Zinc-doped crystals: substitution energy and change in volume per atom

The table lists substitution energy and change in volume per atom for 9 zinc-doped crystals. All values were calculated with PBEsol in GPAW.

```
crystal   crystal structure                      defect  substitution energy (eV)  change in volume (%)
LiBC               P6_3/mmc  Zn-doped, cell of 54 atoms                     4.934                   3.1
AlB2                 P6/mmm  Zn-doped, cell of 24 atoms                     0.790                   0.4
GaMo3                 Pm-3n  Zn-doped, cell of 32 atoms                     0.741                  -0.1
Al7Te10                 R32  Zn-doped, cell of 34 atoms                     0.596                  -0.3
GaCuS2                I-42d  Zn-doped, cell of 32 atoms                     0.341                  -0.3
Al9CuAg2             P4/mmm  Zn-doped, cell of 48 atoms                    -0.039                  -0.3
GaCuSe2               I-42d  Zn-doped, cell of 32 atoms                     0.226                  -0.4
Al2SbP                P-4m2  Zn-doped, cell of 32 atoms                     0.737                  -0.5
Sc                      fcc  Zn-doped, cell of 27 atoms                    -0.134                  -1.8
```

Change in volume per atom ranges from -1.8 % for Zn-doped Sc up to 3.1 % for Zn-doped LiBC. On the whole, change in volume per atom follows substitution energy: where the substitution energy is higher, the change in volume per atom tends to be larger. The trend does not hold for Zn-doped Al2SbP and Zn-doped Al9CuAg2. Although the substitution energy of Zn-doped Al2SbP is higher (0.737 eV versus -0.039 eV), its change in volume per atom is smaller (-0.5 % versus -0.3 %).